## The maximum shift of a host atom and maximum gap near the Fermi level of some point defects in crystals that contain calcium

We calculated the maximum shift of a host atom and maximum gap near the Fermi level of 16 point defects in crystals that contain calcium with PBE. The calculations were run in the unnamed plane-wave code. The results are in the table.

```
crystal     crystal structure                                                                    defect  max. shift of a host atom (Å)  max. gap near the Fermi level (eV)
Ca4LiGaAs4                 Cm                                Ca vacancy (6-fold site), cell of 29 atoms                          0.328                                 0.2
Ca2Mg4AsN3                 Cm                                         Ca interstitial, cell of 51 atoms                          1.818                                 0.4
Ca4BiPO                  I4mm                                               O vacancy, cell of 34 atoms                          0.087                                 0.5
Ca2Be4As3P                 Cm                          P-on-As antisite (site 3 of 3), cell of 50 atoms                          0.074                                 0.6
CaZnPI                    R3m                                              Zn vacancy, cell of 27 atoms                          0.136                                 1.6
CaH2                     Pnma                                H vacancy (11-fold site), cell of 47 atoms                          0.068                                 2.0
Ba2CaMoO6                I4/m                                              Ba vacancy, cell of 29 atoms                          0.305                                 2.1
Ca3BAsO3             P6_3/mmc                                Ca vacancy (6-fold site), cell of 47 atoms                          0.220                                 2.2
CaGe2O5                   P-1                                Ge vacancy (site 3 of 3), cell of 31 atoms                          0.580                                 2.3
CaGa4O7                  C2/c                                 O vacancy (site 3 of 4), cell of 23 atoms                          0.277                                 2.5
Ca3PbF8                P4/mmm                                Ca vacancy (site 2 of 2), cell of 23 atoms                          0.652                                 3.0
CaF2                 fluorite                                          O interstitial, cell of 25 atoms                          1.693                                 3.4
CaO                    I4/mmm  Li interstitial, +3% biaxial strain in the (001) plane, cell of 33 atoms                          0.255                                 3.6
Ba3CaCl4F4               I4mm                               Cl vacancy (13-fold site), cell of 23 atoms                          0.311                                 4.2
SrCa2F6                I4/mmm                                F vacancy (10-fold site), cell of 35 atoms                          0.082                                 5.4
CaClF                  P4/nmm                                              Ca vacancy, cell of 47 atoms                          0.208                                 5.9
```

In this table, the maximum gap near the Fermi level and the maximum shift of a host atom do not seem to be related.